# Calculated gap between filled and empty levels, distance to the site's neighbours, change in volume per atom and substitution energy of point defects in crystals that contain lithium

For 6 point defects in crystals that contain lithium, the table gives the gap between filled and empty levels, distance to the site's neighbours, change in volume per atom and substitution energy as calculated with r2SCAN+D3(BJ)-ATM in the unnamed code.

```
crystal	crystal structure	defect	gap between filled and empty levels (eV)	mean distance to neighbours (Å)	change in volume (%)	substitution energy (eV)
Li2CdGeSe4	I-42m	Zn-doped, cell of 40 atoms	1.901	2.4810	-1.2	-0.01
LiNbO2	P6_3/mmc	N-doped, cell of 32 atoms	0.000	2.0895	0.7	3.24
LiNb3O8	Cmcm	Zn-doped, cell of 48 atoms	0.000	1.8562	0.2	2.49
LiTaO3	R3c	P-doped, cell of 40 atoms	1.185	2.4165	4.1	7.90
LiZrAlPd	F-43m	Be-doped, cell of 32 atoms	0.000	2.6780	-0.3	0.80
LiCl	rock salt	Mg-doped, cell of 54 atoms	0.760	2.7223	2.6	3.56
```

Without a single exception, the crystals stand in the same sequence by substitution energy and by change in volume per atom. Crystals that contain oxygen, 3 in number, reach a mean substitution energy of 4.54 eV, while the others reach 1.45 eV.

Each defect is neutral, and its energy refers to exchange of atoms with the pure elements.